**Point defects in crystals that contain oxygen: gap between filled and empty levels and maximum atomic spin moment**

Using HSE06@PBE as implemented in GPAW, we obtain the gap between filled and empty levels and maximum atomic spin moment of 7 point defects in crystals that contain oxygen, shown in the table. A relaxation with r2SCAN+D3(BJ) provides the crystal structures used here.

```
crystal  crystal structure                       defect  gap between filled and empty levels (eV)  max. spin moment of an atom (μB)
Mg2H2O3              P-3m1    N-doped, cell of 28 atoms                                      2.24                             0.275
AgNO2                 Imm2  N vacancy, cell of 31 atoms                                      1.85                             0.303
AsPO4                 Pnma   Ge-doped, cell of 48 atoms                                      1.73                             0.412
ZrO2             CdI2 type                      16.7% N                                      1.66                             0.266
SiO2                I4/mcm    B-doped, cell of 24 atoms                                      1.19                             0.131
Mg3H4O5              P-3m1   Sb-doped, cell of 48 atoms                                      1.14                             0.271
HgO                   Pnma    P-doped, cell of 32 atoms                                      1.08                             0.209
```

Ge-doped AsPO4 has the largest maximum atomic spin moment in the table (0.412 μB), and B-doped SiO2 has the smallest maximum atomic spin moment (0.131 μB). A larger maximum atomic spin moment largely goes together with a larger gap between filled and empty levels, though not for every pair of crystals. Ge-doped AsPO4 departs from this trend: its maximum atomic spin moment is larger than that of N-doped Mg2H2O3 (0.412 μB against 0.275 μB), yet its gap between filled and empty levels is smaller (1.73 eV against 2.24 eV). Close agreement in maximum atomic spin moment, 0.275 μB for N-doped Mg2H2O3 and 0.271 μB for Sb-doped Mg3H4O5, comes with a clear difference in gap between filled and empty levels, 2.24 eV and 1.14 eV.